Calculated values of elastic constant C44 and density across crystals that contain silicon

For 17 crystals that contain silicon, the elastic constant C44 and density were calculated with PET-OMat-S using UPET 0.3.1, and the results are collected in the table below.

| crystal | structure | C44 (GPa) | density (g/cm³) |
|---|---|---|---|
| PdIrSi | P-62m | 89 | 12.5 |
| MgTa11Si8 | P4/m | 123 | 11.7 |
| Ni3IrSi2 | P-3m1 | 60 | 10.1 |
| Ni2Ru2SiGe | P-6m2 | 91 | 9.3 |
| HfCo6Si3Ge3 | P-6m2 | 93 | 8.5 |
| TaNi6Si4 | P-6m2 | 98 | 8.1 |
| Fe3SiSn | R3m | 48 | 7.3 |
| ZrNiRuSi2 | I-4m2 | 78 | 6.9 |
| GdNi2Si3 | P6/mmm | 64 | 6.9 |
| Si3Bi4 | P-43m | 21 | 6.7 |
| LaCoCuSi2 | I-4m2 | 80 | 6.3 |
| ZrCu2Si2 | I4/mmm | 78 | 6.3 |
| Ti2WSiC4 | P3m1 | 47 | 5.9 |
| Co2Ni2RuSi10 | R3m | 49 | 5.1 |
| Na2Al2SiPb | P4mm | 16 | 3.9 |
| Si3Ge | P3m1 | 49 | 3.1 |
| Sc3AlSi | Pm-3m | 23 | 2.6 |

As a rule, though not in every case, the density is higher where the elastic constant C44 is higher. LaCoCuSi2 and Fe3SiSn go against this tendency. LaCoCuSi2 has the higher elastic constant C44 (80 GPa against 48 GPa), yet its density is lower (6.3 g/cm³ against 7.3 g/cm³). In terms of elastic constant C44, the extremes are MgTa11Si8 (123 GPa) and Na2Al2SiPb (16 GPa).